Below are 19 crystals of space group R3m with their mean nearest-neighbour distance and formation energy. The values come from calculations with PBE, run in VASP 6.6.1.

\begin{tabular}{lrr}
\hline
crystal & mean nearest-neighbour distance (Å) & formation energy (eV/atom) \\
\hline
Zn3Hg2O5 & 2.05 & -0.8773 \\
AlB4As5 & 2.12 & 0.0325 \\
HfTi2V2N5 & 2.12 & -1.4066 \\
Ge3Sn3C2 & 2.28 & 0.4582 \\
CuInS2 & 2.39 & -0.4056 \\
Ga7SbAs2P4 & 2.42 & -0.3229 \\
Si4Ge3Sn & 2.43 & 0.0795 \\
Zr2GaNi8Ag & 2.53 & -0.3994 \\
Ti2Ta2NbSi5 & 2.56 & -0.2473 \\
Cu3AgPt & 2.63 & -0.0070 \\
GaIn3Sb2P2 & 2.65 & -0.0955 \\
In7Ni4Sb & 2.67 & -0.1417 \\
CdHgAsBr & 2.69 & -0.2586 \\
Al2Ga2InSb5 & 2.71 & -0.1395 \\
SnPbAsP & 2.72 & 0.1639 \\
Cd3Pt2Sn & 2.76 & -0.3159 \\
In3Pt2Sn & 2.80 & -0.4786 \\
MgSnBi2 & 2.90 & 0.0105 \\
Cd3PbTe2Se2 & 2.97 & -0.3924 \\
\hline
\end{tabular}

The formation energy is highest for Ge3Sn3C2 (0.4582 eV/atom) and lowest for HfTi2V2N5 (-1.4066 eV/atom). There is no clear link between the mean nearest-neighbour distance and the formation energy here.